Films that contain sulfur, with calculated minimum direct gap and ionisation energy

Quantum ESPRESSO was used to calculate the minimum direct gap and ionisation energy of 6 films that contain sulfur with rVV10, and the results were entered in the table. Before these calculations, all structures had been relaxed using PBEsol.

```
crystal          crystal structure                     film  minimum direct gap (eV)  ionisation energy (eV)
K4TeC4S3N4(010)                  –  13 Å, Te at the surface                     3.50                     5.6
Cd2SeS(11-20)                 P3m1                    8.4 Å                     1.59                     6.0
Al2CS(11-20)                   R3m                    6.9 Å                     1.23                     5.0
Sb2TeSeS(010)               P2_1/m                    4.1 Å                     1.70                     5.3
SnPbSeS(11-20)                 R3m                    8.4 Å                     1.01                     4.7
KCSN(010)                        –   13 Å, S at the surface                     4.10                     6.0
```

The table showed a tendency for crystals of larger minimum direct gap to have a higher ionisation energy. An exception was K4TeC4S3N4(010): its minimum direct gap of 3.50 eV was larger than the 1.59 eV of Cd2SeS(11-20), yet its ionisation energy, 5.6 eV, was lower than that of Cd2SeS(11-20), 6.0 eV.